The following table gives calculated values for 12 crystals that contain nickel: the densities of states near the Fermi level, obtained with PW91 in FLEUR. The geometry of each crystal was taken from a previous relaxation with PBE. Note on the mass column: these values follow from the formulas and are not calculated results.

\begin{tabular}{lrrr}
\hline
crystal & structure & mean atomic mass (u) & DOS within 0.2 eV of the Fermi level (states/eV per atom) \\
\hline
Co2NiRu3 & P-3m1 & 79.96 & 1.357 \\
Fe2Co3Ni2 & I4mm & 57.98 & 0.976 \\
Co2NiW3 & P-3m1 & 121.35 & 0.955 \\
FeNiB & Fmmm & 41.78 & 0.793 \\
Mn3Co2Ni & P4/mmm & 56.90 & 0.785 \\
HfNi2 & cubic Laves & 98.63 & 0.647 \\
Ni2Ge & P6\_3/mmc & 63.34 & 0.631 \\
Ti2NiPtSi4 & Pm & 57.73 & 0.604 \\
InNiAu & P6\_3/mmc & 123.49 & 0.560 \\
Ni3IrSi2Ge2 & Pm & 71.22 & 0.287 \\
CoNiIrSi6 & I4mm & 53.15 & 0.276 \\
NiPdSi2 & Pmn2\_1 & 55.32 & 0.267 \\
\hline
\end{tabular}

The highest density of states near the Fermi level belongs to Co2NiRu3, at 1.357 states/eV per atom. The lowest density of states near the Fermi level belongs to NiPdSi2, at 0.267 states/eV per atom. In this table, the density of states near the Fermi level and the mean atomic mass show no clear relation to each other. Averaged over the 4 crystals that contain silicon, the density of states near the Fermi level comes to 0.358 states/eV per atom, compared with 0.838 states/eV per atom for the rest.